We report the calculated Debye temperature and minimum optical phonon frequency of 7 crystals that contain scandium. All values come from SevenNet-l3i5 runs in SevenNet.

| crystal | structure | elastic Debye temperature (K) | min. optical phonon at Γ (cm⁻¹) |
|---|---|---|---|
| ScAlO3 | R32 | 760.65 | 196.8 |
| ScInSi2O7 | C2 | 573.97 | 120.6 |
| ScGa3O6 | R3 | 554.78 | 145.3 |
| Y2ScInN4 | R-3m | 552.46 | 93.3 |
| ScTiGa2O6 | R3 | 522.41 | 128.0 |
| Sc3CuO | Pm-3m | 406.08 | 58.0 |
| LaScAlBiO6 | R3 | 374.29 | 90.1 |

Among these crystals, the Debye temperature of ScAlO3 is highest, at 760.65 K. That of LaScAlBiO6 is lowest, at 374.29 K. Crystals with a higher Debye temperature tend to have a higher minimum optical phonon frequency as well. ScInSi2O7 departs from this trend: its Debye temperature of 573.97 K exceeds the 554.78 K of ScGa3O6, yet its minimum optical phonon frequency of 120.6 cm⁻¹ is lower than the 145.3 cm⁻¹ of ScGa3O6.